For 16 crystals of space group I4/mmm I computed the density and mean nearest-neighbour distance with PBEsol in VASP 6.6.1. The table gives the results.

| crystal | density (g/cm³) | mean nearest-neighbour distance (Å) |
|---|---|---|
| In4Ag3 | 8.70 | 2.98 |
| LaCo2C2 | 7.90 | 2.12 |
| Ge2SnS3 | 4.81 | 2.62 |
| LaMg2PO2 | 4.26 | 2.28 |
| Ba3Sc2O6 | 5.44 | 2.21 |
| NdAu2Ge2 | 11.37 | 2.67 |
| K2PdH4 | 2.47 | 1.98 |
| Ag2PdH2 | 9.85 | 1.85 |
| Sr2ZnAs2 | 4.18 | 2.59 |
| Mg2ZnAs2 | 3.83 | 2.47 |
| Pd3Pt5 | 18.17 | 2.75 |
| Al7Ni | 3.43 | 2.70 |
| LaPd2Si2 | 7.60 | 2.60 |
| Ga4Pt | 8.73 | 2.54 |
| Rb2SnBr4Cl2 | 3.94 | 2.80 |
| Rb3FeF6 | 3.64 | 2.17 |

The highest density I found is that of Pd3Pt5 (18.17 g/cm³). The lowest density is that of K2PdH4 (2.47 g/cm³). Across these crystals, the mean nearest-neighbour distance shows no clear dependence on the density. Taking the 4 crystals that contain palladium separately, I get a mean density of 9.52 g/cm³. The other crystals average 5.85 g/cm³.